Below are calculated maximum atomic spin moments for 18 crystals of four elements. The values come from r2SCAN calculations run in VASP 6.6.1. Geometries were taken from a prior relaxation with PBE+U. No calculation is involved in the mean atomic mass. It is fixed by the formula.

| crystal | max. spin moment of an atom (μB) | mean atomic mass (u) |
|---|---|---|
| Sr3FeRe2O9 (P6_3mc) | 3.9 | 55.7 |
| Cr3Tl2Se6O18 (P1) | 3.6 | 45.7 |
| TaMn2FeO6 (R3) | 4.5 | 44.3 |
| Ba3CaMn4O12 (R32) | 3.0 | 43.2 |
| Rb2HfNi3F12 (R-3m) | 1.8 | 41.9 |
| CsMnZnF6 (Imma) | 3.7 | 40.8 |
| AlNiAg2F7 (Imma) | 1.8 | 39.5 |
| BaNaCo2F7 (Imma) | 2.8 | 37.4 |
| Li3Co2BiO6 (C2/m) | 2.7 | 37.0 |
| RbGaNiF6 (Imma) | 1.8 | 36.4 |
| Mn4B3BiO10 (Cm) | 4.6 | 34.5 |
| RbFePO4 (P2_1) | 3.6 | 33.8 |
| AlGaNiO4 (Imma) | 1.7 | 31.3 |
| Li2NbCo3O8 (P6_3mc) | 0.0 | 29.4 |
| Ca3VMnO6 (R-3c) | 4.4 | 29.3 |
| Li3Cr2AgF12 (P-3) | 2.1 | 25.6 |
| CaMnCO4 (Ccc2) | 4.3 | 24.4 |
| NaBe3NiF9 (P-6c2) | 1.8 | 20.0 |

No systematic dependence of the maximum atomic spin moment on the mean atomic mass is apparent. The maximum atomic spin moment ranges from 0.0 μB for Li2NbCo3O8 to 4.6 μB for Mn4B3BiO10.